For 10 crystals of space group Pm-3m that contain oxygen I computed the formation energy and lattice parameter a with PBEsol in the unnamed code. The table gives the results.

```
crystal,formation energy (eV/atom),a (Å)
Y4O,-1.1447,4.880
Lu3MgO,-1.1671,4.646
Mg3VO4,-2.4651,4.222
ZnCd3O4,-1.0692,4.608
Y3MgO,-1.2720,4.779
Ca3GaO,-1.4219,4.738
ZnNi3O4,-0.7072,4.151
Zr3TiO8,-3.2953,5.000
La3ScO,-1.1751,5.035
Mg3ZnO4,-2.4220,4.229
```

I find no clear link between the formation energy and the lattice parameter a in this set. The formation energy ranges from -3.2953 eV/atom for Zr3TiO8 to -0.7072 eV/atom for ZnNi3O4.